Here we look at 7 crystals of space group R-3m. The table shows their maximum atomic spin moment, degree of spin polarisation near the Fermi level and density of states near the Fermi level. We calculated these values with r2SCAN+rVV10, using the unnamed code. The structures used here were not relaxed with the same method. They were relaxed beforehand with PBEsol.

```
crystal    max. spin moment of an atom (μB)  degree of spin polarisation (%)  DOS within 0.2 eV of the Fermi level (states/eV per atom)
Co3Au3Sn2                             1.965                             48.0                                                      0.520
AlCoNi2                               2.019                             57.9                                                      0.809
Ni3Pd4                                1.126                             67.3                                                      0.903
AlCoCu2                               1.978                             36.3                                                      0.475
Co2Ni2Cu                              1.949                             70.1                                                      0.895
AlCoAg2                               2.078                             43.8                                                      0.485
Co6Cu                                 1.923                             61.2                                                      0.653
```

Which crystal has the largest maximum atomic spin moment? The answer is AlCoAg2, with 2.078 μB. The smallest maximum atomic spin moment is found for Ni3Pd4, with 1.126 μB. There is a tendency in the table. Crystals with a larger maximum atomic spin moment generally show a lower degree of spin polarisation near the Fermi level. It holds for most crystals, but not necessarily for all.

Not every crystal follows this trend. Compare AlCoNi2 with Co3Au3Sn2. AlCoNi2 has the larger maximum atomic spin moment of the two, 2.019 μB against 1.965 μB. Yet its degree of spin polarisation near the Fermi level is higher, 57.9 % against 48.0 %. Take the 3 crystals that contain nickel. Their maximum atomic spin moment averages 1.698 μB. The other crystals average 1.986 μB. The maximum atomic spin moment hardly differs between AlCoCu2 (1.978 μB) and Co2Ni2Cu (1.949 μB). The degree of spin polarisation near the Fermi level differs clearly: 36.3 % for AlCoCu2, 70.1 % for Co2Ni2Cu.